The table below lists the minimum direct gap, effective electron mass and density of 7 crystals of space group P3m1 that contain sulfur, calculated with PBEsol in Quantum ESPRESSO.

```
crystal     minimum direct gap (eV)  electron mass (mₑ)  density (g/cm³)
CdPbS2                        1.796               0.391             5.48
MgZn2S3                       2.263               0.188             3.44
Mg3Cd3SeS5                    1.578               0.179             3.71
ZnS                           2.096               0.170             4.22
Mg2Cd2SeS3                    1.156               0.169             3.80
CaZn2SeS2                     1.597               0.165             3.69
Mg2HgS3                       1.014               0.151             4.07
```

In this table, the density and the minimum direct gap show no clear relation. For the 4 crystals that contain magnesium, the mean density is 3.75 g/cm³, while the other crystals average 4.46 g/cm³. The density ranges from 3.44 g/cm³ for MgZn2S3 up to 5.48 g/cm³ for CdPbS2.